### Computed values of density and lattice parameter a for crystals of space group P4/nmm that contain fluorine

Calculations with PET-OMat-S+D3(BJ) in UPET gave the density and lattice parameter a of 6 crystals of space group P4/nmm that contain fluorine, which are collected in this table. The mean atomic mass was taken from the formula and was not calculated.

```
crystal,density (g/cm³),mean atomic mass (u),a (Å)
BaIF,5.42,94.4,4.6542
BaBrF,5.11,78.7,4.5173
BaClF,4.50,63.9,4.4054
LaOF,6.06,58.0,3.9863
BaSnF4,5.26,55.3,4.4134
CaClF,3.08,31.5,3.8862
```

Of the crystals in the table, BaIF had the largest lattice parameter a, at 4.6542 Å, and CaClF the smallest, at 3.8862 Å. Crystals with a larger lattice parameter a mostly had a higher mean atomic mass as well. One counterexample was BaSnF4, whose lattice parameter a of 4.4134 Å was larger than that of BaClF, at 4.4054 Å. Its mean atomic mass, 55.3 u, was nevertheless lower than the 63.9 u found for BaClF. The series BaClF 4.4054 Å, BaBrF 4.5173 Å, BaIF 4.6542 Å differed in one element only, taken from successive rows of one group. Each step down gave a higher lattice parameter a.